The table lists surface energy and mean nearest-neighbour distance for 9 films with (100) faces that contain molybdenum, calculated with PET-OMat-S in UPET.

| crystal | crystal structure | film | surface energy (J/m²) | mean nearest-neighbour distance (Å) |
|---|---|---|---|---|
| Ti3MoN2(100) | Imm2 | 6.2 Å | 1.8 | 2.016 |
| Ti5MoN6(100) | C2/m | 13.4 Å | 2.4 | 2.075 |
| NiPtMo(100) | Imm2 | 4.0 Å | 2.3 | 2.459 |
| NbMoAs2(100) | Imm2 | 5.0 Å | 1.4 | 2.526 |
| NiRuMo(100) | C2/m | 9.3 Å | 2.4 | 2.537 |
| TiMo8(100) | I4/mmm | 9.4 Å | 3.4 | 2.623 |
| Nb2W3Mo2(100) | C2/m | 4.9 Å | 2.8 | 2.627 |
| TaWMo(100) | Fmm2 | 7.9 Å | 3.4 | 2.637 |
| WMo(100) | Cmmm | 9.5 Å | 3.5 | 2.648 |

WMo(100) shows the largest mean nearest-neighbour distance here (2.648 Å), while Ti3MoN2(100) shows the smallest (2.016 Å). A larger mean nearest-neighbour distance mostly goes with a higher surface energy. One case against the tendency is NbMoAs2(100) versus Ti5MoN6(100): mean nearest-neighbour distance 2.526 Å against 2.075 Å, but surface energy 1.4 J/m² against 2.4 J/m², so the surface energy of NbMoAs2(100) is lower.